**Crystals of space group R-3m: calculated shear modulus and elastic constant C13**

For 15 crystals of space group R-3m, the shear modulus and elastic constant C13 were calculated with PET-OMat-S in UPET. The values are collected in the following table.

| crystal | shear modulus (GPa) | C13 (GPa) |
|---|---|---|
| In2SbP | 18.5 | 37 |
| LiY3Cd2Pd2 | 8.9 | 43 |
| GaAuTe2 | 24.8 | 44 |
| NiSnTe2 | 22.8 | 50 |
| GdTaP2Cl2 | 13.6 | 52 |
| Al7Ag | 27.1 | 58 |
| TiAl2Co | 40.3 | 65 |
| Cr6GaSi | 95.7 | 69 |
| MnFeCo3Pd3 | 71.0 | 85 |
| FeCo2Pd4 | 68.2 | 95 |
| TiRuSi4 | 55.6 | 95 |
| Al4NiRhRu2 | 109.2 | 109 |
| Hf3NbC4 | 174.4 | 139 |
| TaNbW2Mo4 | 103.9 | 187 |
| Ta4VC5 | 183.1 | 205 |

In general, a higher elastic constant C13 goes with a higher shear modulus, although the trend is not strict. The comparison of TiRuSi4 with Cr6GaSi departs from the trend: the elastic constant C13 is 95 GPa for TiRuSi4 and 69 GPa for Cr6GaSi, but the shear modulus is 55.6 GPa and 95.7 GPa, so TiRuSi4 has the lower value. Another counterexample is given by GdTaP2Cl2 and GaAuTe2. With 52 GPa, the elastic constant C13 of GdTaP2Cl2 is higher than the 44 GPa of GaAuTe2, whereas the shear modulus of GdTaP2Cl2, 13.6 GPa, is lower than that of GaAuTe2, 24.8 GPa. The mean elastic constant C13 is 148 GPa among the 3 crystals that contain tantalum and 74 GPa among the others. With 205 GPa, the elastic constant C13 of Ta4VC5 is the highest in the table. That of In2SbP, 37 GPa, is the lowest.